**A table of Poisson's ratio, Debye temperature, density and volume per atom for crystals of space group P1**

In this example we consider 14 crystals of space group P1. For each of them the Poisson's ratio, Debye temperature, density and volume per atom were calculated at the PET-OMat-S level using UPET 0.3.1, and the results are collected in the following table.

| crystal | Poisson's ratio | elastic Debye temperature (K) | density (g/cm³) | volume per atom (Å³) |
|---|---|---|---|---|
| BeCu2GeTeSe3 | 0.2868 | 277.50 | 5.39 | 22.08 |
| Al2In4As5P | 0.2681 | 280.74 | 4.74 | 26.84 |
| YGa9In2N12 | 0.2728 | 511.64 | 5.95 | 12.95 |
| BeCu2GeTe3Se | 0.2873 | 247.63 | 5.62 | 24.75 |
| HfTiV2O8 | 0.2805 | 611.60 | 5.70 | 11.08 |
| Mg4HfSi2SnN8 | 0.2685 | 579.06 | 4.67 | 12.51 |
| ZnCd5W2N8 | 0.3451 | 307.93 | 7.53 | 15.25 |
| Mg3Si2Ge2SnN8 | 0.2629 | 613.12 | 4.31 | 12.16 |
| Li6Sb2SeS5 | 0.1489 | 292.21 | 2.93 | 21.22 |
| YSc2GaN4 | 0.2170 | 624.64 | 5.15 | 12.28 |
| Zn4Si2GeSnN8 | 0.2593 | 596.98 | 5.53 | 11.65 |
| Zr3WO8 | 0.3044 | 527.17 | 6.78 | 11.96 |
| Hf2Sn2Te3Se4S | 0.2653 | 105.04 | 4.98 | 36.83 |
| NaAgBi2P4Se12 | 0.3083 | 133.75 | 4.77 | 28.20 |

Broadly speaking, the volume per atom decreases as the Debye temperature increases in this set, so that a higher Debye temperature generally means a smaller volume per atom. The tendency does not hold for every pair. Compare YSc2GaN4 and Zn4Si2GeSnN8: YSc2GaN4 has the higher Debye temperature (624.64 K against 596.98 K), while its volume per atom is larger (12.28 Å³ against 11.65 Å³). The Debye temperature ranges from 105.04 K for Hf2Sn2Te3Se4S to 624.64 K for YSc2GaN4. If we separate the 5 crystals that contain selenium from the rest, we find an average Debye temperature of 211.23 K for this group and 516.99 K for the remaining crystals.